### Crystals with the rock-salt structure, calculated shear modulus, volume per atom, longitudinal speed of sound and elastic constant C12

For 13 crystals with the rock-salt structure, the shear modulus, volume per atom, longitudinal speed of sound and elastic constant C12 were calculated with optB88-vdW. The calculations were run in CP2K 2026.2, and the results are collected in the table.

| crystal | shear modulus (GPa) | volume per atom (Å³) | longitudinal speed of sound (km/s) | C12 (GPa) |
|---|---|---|---|---|
| PbSe | 27 | 31.0 | 3.26 | 12 |
| CdSe | 29 | 24.0 | 3.90 | 38 |
| LuS | 48 | 19.3 | 4.45 | 26 |
| LaS | 37 | 25.6 | 4.92 | 25 |
| TaSi | 73 | 17.2 | 5.02 | 45 |
| ZnS | 47 | 16.8 | 5.59 | 61 |
| TaN | 114 | 10.7 | 5.64 | 139 |
| YS | 46 | 20.9 | 5.80 | 25 |
| CaS | 43 | 23.1 | 6.76 | 23 |
| NbN | 127 | 11.0 | 7.67 | 133 |
| MgS | 60 | 18.0 | 7.73 | 36 |
| ZrN | 146 | 12.3 | 7.93 | 115 |
| VC | 211 | 9.1 | 10.07 | 137 |

A tendency can be seen for the longitudinal speed of sound to be higher in crystals whose shear modulus is higher. This does not hold for every pair. TaSi has a higher shear modulus than CaS (73 GPa against 43 GPa), but a lower longitudinal speed of sound (5.02 km/s against 6.76 km/s). For VC, a longitudinal speed of sound of 10.07 km/s is calculated, which is the highest in the table. The lowest longitudinal speed of sound is that of PbSe, 3.26 km/s.